Worked example: elastic constant C11, longitudinal speed of sound and elastic constant C44 of crystals of three elements

For this exercise we take 14 crystals of three elements and tabulate their elastic constant C11, longitudinal speed of sound and elastic constant C44, values that were calculated with r2SCAN using the unnamed plane-wave code. Unlike the other columns, the mean atomic mass needs no calculation of this kind, since it follows from the formula.

| crystal | structure | mean atomic mass (u) | C11 (GPa) | longitudinal speed of sound (km/s) | C44 (GPa) |
|---|---|---|---|---|---|
| CdHg2Te3 | P3m1 | 149.40 | 61.91 | 2.870 | 12 |
| HgCdTe2 | R3m | 142.05 | 63.14 | 2.966 | 12 |
| NaAgTe | P4/nmm | 86.15 | 62.41 | 2.990 | 13 |
| CsSnCl3 | cubic perovskite | 71.59 | 57.37 | 3.434 | 6 |
| CuAgPt | half-Heusler | 122.17 | 175.15 | 3.751 | 26 |
| GaInSb2 | P-4m2 | 107.02 | 86.90 | 3.863 | 34 |
| La3TeS2 | I4/mmm | 101.41 | 115.03 | 4.475 | 19 |
| TiAlAg | P3m1 | 60.91 | 186.11 | 5.254 | 33 |
| CoPtSi | half-Heusler | 94.03 | 385.74 | 5.381 | 64 |
| Ga2InP3 | P6_3mc | 57.86 | 143.25 | 5.676 | 38 |
| Hf3InN4 | Pm-3m | 88.29 | 472.43 | 5.733 | 96 |
| Hf3Si3N8 | P-6 | 52.27 | 238.25 | 6.006 | 34 |
| Ca2Ti2O5 | P4/mmm | 28.43 | 335.07 | 8.139 | 55 |
| Al6AsN5 | P31m | 25.57 | 322.16 | 9.372 | 95 |

The elastic constant C11 is highest for Hf3InN4, at 472.43 GPa, and lowest for CsSnCl3, at 57.37 GPa. As a rule, though not without exceptions, a higher elastic constant C11 goes together with a higher elastic constant C44 in this table. One exception is CuAgPt compared with GaInSb2. Its elastic constant C11 of 175.15 GPa exceeds the 86.90 GPa of GaInSb2, while its elastic constant C44 of 26 GPa is lower than the 34 GPa of GaInSb2. For the 3 crystals that contain nitrogen, the elastic constant C11 averages 344.28 GPa, whereas the remaining crystals have a mean of 152.01 GPa.